Calculated density and volume per atom of crystals that contain aluminium

Calculations with PET-OMat-S in UPET 0.3.1 supplied the density and volume per atom shown below for 18 crystals that contain aluminium. The column of mean atomic mass is fixed by the formula of each crystal and is not a computed result.

```
crystal               density (g/cm³)  volume per atom (Å³)  mean atomic mass (u)
Hf4AlGe (I422)                   11.4                19.798                135.60
AlIr2Si2 (P-3m1)                 10.3                15.005                 93.52
Al2In2BiSbAs2 (Pmm2)              5.2                30.446                 95.52
AlIn3Sb4 (R3m)                    5.1                34.895                107.31
AlGa5Sb6 (P3m1)                   5.1                30.075                 92.18
Ti2AlGa (Pmmm)                    5.0                15.975                 48.11
AlIn3As4 (Cm)                     5.0                27.962                 83.89
Al2In2As3N (R3m)                  4.7                22.976                 65.30
AlGaO3 (Cm)                       4.7                10.308                 28.94
AlGaSbAs (R3m)                    4.6                26.684                 73.35
YScAl3N5 (Cm)                     4.5                10.465                 28.48
Al2Ni (P-3m1)                     4.5                13.805                 37.55
Al3Ga3Sb3As2P (P31m)              4.4                26.155                 69.68
Al2SbAs (Pmm2)                    3.9                26.712                 62.66
Li2AlGaGe2 (Ima2)                 3.9                18.252                 42.64
SrAl3Ga (Cccm)                    3.5                22.294                 47.66
Al5GaP6 (C2/m)                    3.3                16.339                 32.54
Al2PBr (R-3m)                     3.3                20.939                 41.21
```

In this table the largest volume per atom belongs to AlIn3Sb4 (34.895 Å³) and the smallest to AlGaO3 (10.308 Å³). There is a general tendency for the mean atomic mass to be higher in crystals with a larger volume per atom. Compared with Hf4AlGe, Al2SbAs has the larger volume per atom (26.712 Å³ against 19.798 Å³) and yet the lower mean atomic mass (62.66 u against 135.60 u). Another exception concerns SrAl3Ga and AlIr2Si2. Of the two, SrAl3Ga has the larger volume per atom, 22.294 Å³ as opposed to 15.005 Å³, whereas its mean atomic mass is lower: 47.66 u for SrAl3Ga and 93.52 u for AlIr2Si2. Among the entries, 6 crystals contain antimony. Their mean volume per atom is 29.161 Å³, while that of the others is 17.843 Å³.